**Computed band gaps for crystals that contain barium**

Using VASP, SCAN calculations were carried out for 6 crystals that contain barium. The table holds their calculated band gaps. Before these calculations, the structures were relaxed with PBE. The mean atomic mass in the table was not a calculated result but followed from the formula.

```
crystal	structure	band gap (eV)	mean atomic mass (u)
Ba2Pd4As3P	P4mm	0.00	95.61
Ba2NbBiO6	P4/mmm	0.00	67.25
BaSrLi8B4O12	Cmmm	4.49	19.83
BaSb2	Cmmm	0.00	126.95
BaSrZr2O6	P4/mmm	3.74	50.34
Ba2Bi2O5	P2_1/c	2.29	85.85
```

The mean atomic mass mostly fell as the band gap rose across the table. Ba2Bi2O5 (band gap 2.29 eV, mean atomic mass 85.85 u) and Ba2NbBiO6 (band gap 0.00 eV, mean atomic mass 67.25 u) did not fit: the crystal with the larger band gap had the higher mean atomic mass.